# Calculated band gaps of crystals that contain oxygen

The following table collects band gaps for 14 crystals that contain oxygen. These are calculated values, obtained with BLYP using SIESTA 5.4.2. Before these calculations, the structures had been relaxed with another method, r2SCAN. Unlike the other columns, the mean atomic mass does not come from the calculations but from the formula of each crystal.

| crystal | structure | mean atomic mass (u) | band gap (eV) |
|---|---|---|---|
| Au2O3 | Fdd2 | 88.4 | 0.88 |
| Ti2AlBiO6 | P4/mmm | 42.8 | 0.00 |
| NaNbO3 | R3c | 32.8 | 2.83 |
| Nb4O5 | P4_2/nmc | 50.2 | 0.00 |
| Ti2TaRuO8 | Pmmm | 42.1 | 0.00 |
| NaNO2 | Imm2 | 17.2 | 2.42 |
| HfTi2VO8 | Pm | 37.8 | 0.27 |
| TiO2 | Pbca | 26.6 | 2.27 |
| HfO2 | P4_2/nmc | 70.2 | 4.68 |
| Ti2TaIrO8 | Pmmm | 49.7 | 0.00 |
| YSc2AlO6 | R32 | 30.2 | 3.65 |
| HfSiO4 | I4_1/amd | 45.1 | 5.31 |
| YSc2TiO6 | R32 | 32.3 | 0.00 |
| CsKNb2O6 | P4/mmm | 45.4 | 1.38 |

The 6 crystals that contain titanium have a mean band gap of 0.42 eV, while the others average 2.64 eV. The band gap and the mean atomic mass seem to vary independently of each other in this table.